## Crystals of four elements: minimum optical phonon frequency and volume per atom

The minimum optical phonon frequency and volume per atom tabulated here were calculated for 12 crystals of four elements. The calculations used PET-MAD-S 1.6 and were run in UPET 0.3.1. The mean atomic mass listed here requires no calculation beyond averaging the atomic masses in the formula.

```
crystal              min. optical phonon at Γ (cm⁻¹)  volume per atom (Å³)  mean atomic mass (u)
Ba2ZrHfTe6 (P-3m1)                             −46.8                 34.67                131.00
Ti2NbRu4W (Pmmm)                               −29.4                 14.94                 97.09
MgZn3Bi2S (P4/mmm)                            −157.1                 25.49                 95.78
ZnGaAuSe3 (Cm)                                  23.3                 24.03                 94.83
LiInBiCl (P-6m2)                              −192.8                 32.94                 91.55
Ga2InAg3C3 (P-62m)                              44.8                 16.12                 68.21
Cs2TeBrF6 (Fm-3m)                              −72.5                 25.05                 58.73
Hf2Ti6CN3 (C2/m)                                55.2                 13.24                 58.18
Cs2NaAgF6 (Fm-3m)                              −91.9                 17.40                 51.07
Na2AlAuCl6 (P4/mmm)                           −169.9                 25.51                 48.26
ZrTi2VSi4 (Pmm2)                                18.0                 15.34                 43.78
AlGa2PN2 (P3m1)                                 59.4                 13.64                 37.57
```

- The minimum optical phonon frequency and the volume per atom broadly move in opposite directions: entries whose minimum optical phonon frequency is higher mostly have a volume per atom that is smaller.
- One departure from the trend involves Ba2ZrHfTe6 and MgZn3Bi2S. The minimum optical phonon frequency is −46.8 cm⁻¹ for Ba2ZrHfTe6 and −157.1 cm⁻¹ for MgZn3Bi2S, whereas the volume per atom is 34.67 Å³ and 25.49 Å³ respectively, so the volume per atom of Ba2ZrHfTe6 is larger despite its higher minimum optical phonon frequency.
- Of the crystals listed, AlGa2PN2 has the highest minimum optical phonon frequency, at 59.4 cm⁻¹, and LiInBiCl the lowest minimum optical phonon frequency, at −192.8 cm⁻¹.
- If the table is divided according to whether the crystals contain gallium, the 3 that do have a mean minimum optical phonon frequency of 42.5 cm⁻¹ and the rest −76.4 cm⁻¹.

Negative frequencies in the table denote imaginary modes. Where one appears, the structure is not stable in the form given. Calculations of this kind do not show whether all of these crystals can be made, and some exist only on paper.